Calculated surface energy and minimum direct gap for films with (11-20) faces that contain chlorine

The surface energy and minimum direct gap of 12 films with (11-20) faces that contain chlorine are tabulated below. I obtained them from calculations with r2SCAN, carried out in VASP 6.6.1.

| crystal | crystal structure | film | surface energy (J/m²) | minimum direct gap (eV) |
|---|---|---|---|---|
| CaClF(11-20) | P6_3/mmc | 3.9 Å | 0.44 | 6.2 |
| KClO3(11-20) | R3m | 17.1 Å | 0.18 | 5.7 |
| Li2HCl(11-20) | R-3m | 15.0 Å | 0.30 | 4.4 |
| CdHClO(11-20) | P6_3mc | 9.1 Å | 0.49 | 3.5 |
| YH2Cl(11-20) | P6/mmm | 7.6 Å | 0.54 | 2.3 |
| YTeCl(11-20) | P6_3mc | 8.5 Å | 0.46 | 2.3 |
| Mg2PCl(11-20) | P-6m2 | 11.2 Å | 0.34 | 2.1 |
| Li5NCl2(11-20) | R-3m | 9.0 Å | 0.56 | 2.1 |
| Ba2PCl(11-20) | R-3m | 9.2 Å | 0.62 | 1.5 |
| MgCdAsCl(11-20) | P3m1 | 6.6 Å | 0.33 | 1.0 |
| Ba2TlPCl2(11-20) | P-6m2 | 6.7 Å | 0.44 | 0.3 |
| Cu2AsCl(11-20) | P3m1 | 5.0 Å | 0.20 | 0.3 |

Surface energy and minimum direct gap do not appear to be related in any obvious way here. No crystal in the table exceeds Ba2PCl(11-20) in surface energy (0.62 J/m²), and none falls below KClO3(11-20) (0.18 J/m²).